Using rigid-ion Morse in LAMMPS, we calculated the density and minimum optical phonon frequency of 8 crystals that contain oxygen, which the table below summarizes.

```
crystal	density (g/cm³)	min. optical phonon at Γ (cm⁻¹)
BaCaSn2O6 (I-42m)	6.36	-52.20
ZnO (P4_2/mmc)	5.82	103.42
TiNi4GeO8 (F-43m)	5.54	158.18
CaSn2O5 (C2/c)	5.22	-123.36
Sc2Sn2O7 (C2/m)	4.63	35.31
ZrTi3O8 (P2/m)	4.55	163.48
BaCa3O4 (C2/m)	4.40	110.82
ScAlO3 (C2/c)	4.05	-208.61
```

The minimum optical phonon frequency and the density show no clear relation in this set. The minimum optical phonon frequency spans from -208.61 cm⁻¹ for ScAlO3 to 163.48 cm⁻¹ for ZrTi3O8. Negative entries in the table denote imaginary phonon frequencies, which indicate that the structure is not stable in this form.